Crystals that contain chlorine and their net spin moments per atom

We used the unnamed code with r2SCAN to calculate the net spin moments per atom of 13 crystals that contain chlorine. The table shows the values. Structural relaxation had been done with PBE before these calculations. Unlike the other columns, the mean atomic mass comes from the formula, not from the calculations.

```
crystal,mean atomic mass (u),net moment per atom (μB)
Sc2Mn2N3Cl3 (P-6m2),34.8,0.709
Sc2Fe2N3Cl3 (P-6m2),35.0,0.756
Sc2Ni2N3Cl3 (P-6m2),35.6,0.322
Sc2Co2N3Cl3 (P-6m2),35.6,0.483
Cr2Cl5 (C2/c),40.2,1.000
Y2Mn2N3Cl3 (P-6m2),43.6,0.733
Mn2PCl (Cm),44.1,0.000
Mn2In2N3Cl3 (P-6m2),48.8,0.703
La2Mn2N3Cl3 (P-6m2),53.6,0.759
Cs2MoCl6 (Fm-3m),63.8,0.222
Cs4VBiCl12 (R-3m),67.6,0.033
GdTaP2Cl2 (R-3m),78.5,1.166
Ba2CuI2Cl4 (I4/mmm),81.5,0.111
```

In this set, the net spin moment per atom does not follow the mean atomic mass in any clear way. The mean atomic mass of Y2Mn2N3Cl3 (43.6 u) is close to that of Mn2PCl (44.1 u). The net spin moment per atom, however, is 0.733 μB for Y2Mn2N3Cl3 and 0.000 μB for Mn2PCl. At 1.166 μB, the net spin moment per atom of GdTaP2Cl2 is the largest in the set. The net spin moment per atom of Mn2PCl is the smallest, at 0.000 μB. Going down the group, the net spin moment per atom grows step by step: Sc2Mn2N3Cl3 0.709 μB, Y2Mn2N3Cl3 0.733 μB, La2Mn2N3Cl3 0.759 μB.